I calculated the change in volume per atom, substitution energy and distance to the site's neighbours of 12 lead-doped crystals with r2SCAN in VASP. The results are in the table.

```
crystal      crystal structure                      defect  change in volume (%)  substitution energy (eV)  mean distance to neighbours (Å)
GaB5As3P3                 P3m1  Pb-doped, cell of 36 atoms                  5.94                       3.5                           2.5579
Al2O3                      R3m  Pb-doped, cell of 35 atoms                  4.35                       7.0                           2.2873
CaPd2Ge2                I4/mmm  Pb-doped, cell of 25 atoms                  3.74                       0.8                           2.7762
ZrHfN2                    R-3m  Pb-doped, cell of 28 atoms                  3.33                       6.7                           2.4855
Al                      I4/mmm  Pb-doped, cell of 36 atoms                  2.98                       1.8                           2.9655
Hf2Ta2NbC5                 R3m  Pb-doped, cell of 30 atoms                  2.79                       7.7                           2.3873
GeSn                      P3m1  Pb-doped, cell of 24 atoms                  2.63                       0.5                           2.8315
ZrTi3N4                  Pm-3m  Pb-doped, cell of 32 atoms                  2.09                       9.0                           2.2374
Ag2SiTe3                Cmc2_1  Pb-doped, cell of 36 atoms                  1.56                       0.5                           3.1587
ZnAg2SnS4                  I-4  Pb-doped, cell of 32 atoms                  0.81                       1.0                           2.5325
InPt7                    Fm-3m  Pb-doped, cell of 32 atoms                  0.80                       1.4                           2.8589
Ge3Sn3TeSe5               P3m1  Pb-doped, cell of 36 atoms                  0.52                      -0.4                           3.1834
```

Pb-doped Ge3Sn3TeSe5 has the largest distance to the site's neighbours in the table (3.1834 Å). The smallest distance to the site's neighbours belongs to Pb-doped ZrTi3N4 (2.2374 Å). In most cases, the crystal with the higher substitution energy has the smaller distance to the site's neighbours. An exception is Pb-doped Al: its substitution energy is higher than that of Pb-doped CaPd2Ge2 (1.8 eV against 0.8 eV), yet its distance to the site's neighbours is larger (2.9655 Å against 2.7762 Å).

These are neutral defects. The reference for the exchanged atoms is the pure elements.